For 11 crystals that contain oxygen, I calculated the net spin moment per atom and band gap on the k-point mesh with r2SCAN in VASP, and the results are in the table below. Relaxation of the structures was done earlier, with PBE+U. Gaps under 0.1 eV are given as zero.

| crystal | structure | net moment per atom (μB) | gap on the k-point mesh (eV) |
|---|---|---|---|
| YCo2NiO6 | Cmcm | 0.50 | 0.2 |
| LiMnAg2O3 | P4_2/mnm | 0.00 | 0.5 |
| KCo2O3 | R-3m | 0.33 | 0.2 |
| Ba3Co2Ge4O14 | C2 | 0.00 | 0.6 |
| V3BiO6 | Cc | 0.00 | 0.4 |
| Ba2NiB6O12 | R-3 | 0.10 | 3.3 |
| Cr4Co3AgO12 | Im-3 | 0.20 | 0.0 |
| KSrCoO3 | Cmce | 0.00 | 0.9 |
| CsK2Mn2O4 | Fddd | 1.00 | 0.0 |
| TaMnGaO5 | C2/c | 0.00 | 3.0 |
| MgFe3Hg3O8 | C2/m | 0.31 | 0.0 |

On average, the net spin moment per atom is 0.44 μB for the 3 crystals that contain potassium and 0.14 μB for the others. There is a tendency for a larger band gap on the k-point mesh to come with a smaller net spin moment per atom. Ba2NiB6O12 doesn't follow this. Its band gap on the k-point mesh is larger than that of LiMnAg2O3 (3.3 eV against 0.5 eV), yet its net spin moment per atom, 0.10 μB, is larger than the 0.00 μB of LiMnAg2O3. Another case is YCo2NiO6, which has a larger band gap on the k-point mesh than Cr4Co3AgO12 (0.2 eV vs. 0.0 eV) and still ends up with a larger net spin moment per atom: 0.50 μB, compared with 0.20 μB for Cr4Co3AgO12. Whether all of these crystals can be made is not something these calculations tell us. Some are known only on paper.